Calculated density of states near the Fermi level, band gap, formation energy and mean nearest-neighbour distance of crystals of space group Cm

Here we collect 7 crystals of space group Cm and their density of states near the Fermi level, band gap, formation energy and mean nearest-neighbour distance. Every value was calculated with PBE, using VASP.

\begin{tabular}{lrrrr}
\hline
crystal & DOS within 0.2 eV of the Fermi level (states/eV per atom) & band gap (eV) & formation energy (eV/atom) & mean nearest-neighbour distance (Å) \\
\hline
Fe3NiC4 & 0.587 & 0.000 & 0.523 & 1.7270 \\
Hf3NbC2N2 & 0.306 & 0.000 & -1.299 & 2.2491 \\
In2Ni3Au2 & 0.600 & 0.000 & -0.039 & 2.5273 \\
Bi4P3Cl3 & 0.257 & 0.000 & -0.234 & 2.5884 \\
VW2Si5Ge & 0.325 & 0.000 & -0.300 & 2.5948 \\
Ti2Al3Cu & 0.749 & 0.000 & -0.320 & 2.7017 \\
Sn5Sb & 0.518 & 0.000 & 0.035 & 3.0774 \\
\hline
\end{tabular}

In terms of mean nearest-neighbour distance, Fe3NiC4 sits at the low end with 1.7270 Å and Sn5Sb at the high end with 3.0774 Å. Sorting by density of states near the Fermi level does not bring the mean nearest-neighbour distance into any recognisable order.